For 10 crystals that contain oxygen, the table shows mean nearest-neighbour distance, density and density of states near the Fermi level. These are results of r2SCAN calculations run in the unnamed plane-wave code.

```
crystal             mean nearest-neighbour distance (Å)  density (g/cm³)  DOS within 0.2 eV of the Fermi level (states/eV per atom)
SrSc2NbO6 (R32)                                   2.007             4.77                                                        0.5
Ti6NO2 (P-31m)                                    2.071             5.08                                                        0.6
K2RuMoO6 (P4/mmm)                                 2.081             5.20                                                        0.3
NbSiO4 (Cmmm)                                     1.821             5.30                                                        0.2
TiCuO2 (R3m)                                      2.106             5.92                                                        0.5
ZnCdCu2O4 (P4/mmm)                                2.186             7.32                                                        0.5
TiWO4 (I-4m2)                                     1.952             7.49                                                        0.3
Al2SnPbO6 (P4/mmm)                                1.993             7.63                                                        0.1
YbWSnO6 (P4mm)                                    1.991             7.87                                                        0.7
WO (Pm-3m)                                        2.058            14.27                                                        0.8
```

The density ranges from 4.77 g/cm³ for SrSc2NbO6 to 14.27 g/cm³ for WO. The density and the density of states near the Fermi level show no obvious connection here. Among the crystals, the 3 that contain tungsten average 9.88 g/cm³ in density. The others average 5.89 g/cm³.